The table below lists the maximum atomic spin moment and minimum direct gap of 8 crystals that contain chromium, calculated with HSE06 in VASP. The crystal structures used in these calculations had previously been relaxed with r2SCAN. The mean atomic mass requires no calculation, since it is determined by the formula alone.

| crystal | structure | max. spin moment of an atom (μB) | minimum direct gap (eV) | mean atomic mass (u) |
|---|---|---|---|---|
| Cr2O3 | R-3c | 2.837 | 4.6 | 30 |
| LaCrO3 | R-3c | 2.794 | 4.5 | 48 |
| MgCr2O4 | I4_1/amd | 2.861 | 4.5 | 27 |
| CrBiO3 | R3c | 2.823 | 3.8 | 62 |
| CrGeO3 | R-3 | 2.839 | 2.0 | 35 |
| LaCrS3 | R-3c | 3.002 | 1.4 | 57 |
| Cr4Se3S3 | R3 | 3.108 | 0.8 | 54 |
| LaCrSe3 | R-3c | 3.163 | 0.8 | 86 |

- In general, a larger minimum direct gap goes with a smaller maximum atomic spin moment, although the trend is not strict.
- The trend does not hold for Cr2O3 and LaCrO3. Although the minimum direct gap of Cr2O3 is larger, at 4.6 eV compared with 4.5 eV, its maximum atomic spin moment is larger: 2.837 μB against 2.794 μB.
- Along LaCrO3 2.794 μB, LaCrS3 3.002 μB, LaCrSe3 3.163 μB, where only one element changes down its group, the maximum atomic spin moment increases throughout.
- Of the crystals in the table, 5 contain oxygen. Their mean maximum atomic spin moment is 2.831 μB, against 3.091 μB for the others.